This page gives calculated density and volume per atom for 16 crystals of space group Cm. The calculations were done in MACE at the MACE-MPA-0 level. The mean atomic mass is simply derived from the formula, so it does not depend on the calculations.

| crystal | density (g/cm³) | volume per atom (Å³) | mean atomic mass (u) |
|---|---|---|---|
| In2Ni3Au2 | 11.1 | 17.059 | 114.24 |
| TaNb3P4 | 7.8 | 15.519 | 72.95 |
| La5YO9 | 6.4 | 16.118 | 61.83 |
| Pb2Sb2Te3S2 | 6.0 | 33.754 | 122.76 |
| In3PN2 | 5.9 | 18.987 | 67.24 |
| VSb3N5 | 5.5 | 16.182 | 54.03 |
| AlIn5Sb6 | 5.3 | 34.952 | 110.97 |
| ZnCd2Se2S | 5.0 | 26.578 | 80.03 |
| In4AsP3 | 4.8 | 27.349 | 78.39 |
| Si4GeSn3 | 4.3 | 25.869 | 67.64 |
| Si2GeSn | 4.2 | 24.535 | 61.88 |
| Al2Ga2AsP2N | 3.9 | 18.382 | 43.04 |
| MnSiCO | 3.9 | 11.902 | 27.76 |
| Na5In3O4 | 3.3 | 21.893 | 43.62 |
| GaAlP2 | 3.1 | 20.932 | 39.66 |
| Mg5SeS4 | 2.3 | 24.047 | 32.87 |

There is a rough trend that the mean atomic mass is higher where the density is higher. La5YO9 and ZnCd2Se2S go the other way. Although the density of La5YO9 (6.4 g/cm³) is higher than that of ZnCd2Se2S (5.0 g/cm³), the mean atomic mass of La5YO9 (61.83 u) is lower than that of ZnCd2Se2S (80.03 u).

The volume per atom explains this one. It is 26.578 Å³ for ZnCd2Se2S and 16.118 Å³ for La5YO9, and that difference outweighs the heavier atoms of ZnCd2Se2S, so ZnCd2Se2S ends up less dense. We see this again for VSb3N5 compared with Si4GeSn3: the density is 5.5 g/cm³ for VSb3N5 and 4.3 g/cm³ for Si4GeSn3, so VSb3N5 has the higher density, but the mean atomic mass of VSb3N5 is lower at 54.03 u versus 67.64 u. Although the atoms in Si4GeSn3 are heavier than those in VSb3N5, Si4GeSn3 is less dense because each atom takes up more space: 25.869 Å³ compared with 16.182 Å³.